Table of refractive index and static permittivity, crystals that contain lanthanum

This table holds refractive index and static permittivity for 13 crystals that contain lanthanum, all calculated in the unnamed plane-wave code at the r2SCAN+D3(BJ) level.

```
crystal,structure,long-wavelength refractive index,static relative permittivity
LaScO3,P-6m2,1.918,15.76
Ba2LaSbO6,Fm-3m,1.999,34.14
LaScBr4Cl2,Pm,1.983,9.58
Ba2LaNbO6,C2/m,2.120,44.35
LaGaO3,R-3c,2.154,29.17
LaLuO3,P-6m2,1.856,13.19
LaBr2Cl,Pm,2.002,9.33
La2MgSiO6,R-3,2.091,23.73
La2MgTiO6,R-3,2.204,40.62
La2MgGeO6,R-3,2.094,24.57
Ba2LaTaO6,C2/m,2.078,36.23
La2MgHfO6,R-3,2.097,71.05
LaAlO3,R-3c,2.099,25.86
```

La2MgTiO6 has the highest refractive index, 2.204. LaLuO3 has the lowest, 1.856. The table shows a tendency for static permittivity to follow refractive index. Crystals with a higher refractive index mostly have a higher static permittivity.

LaGaO3 and La2MgHfO6 break the pattern. Refractive index: 2.154 for LaGaO3, 2.097 for La2MgHfO6. Static permittivity: 29.17 for LaGaO3, 71.05 for La2MgHfO6, so the static permittivity of LaGaO3 is lower. The 4 crystals that contain magnesium have a mean refractive index of 2.122. The others average 2.023.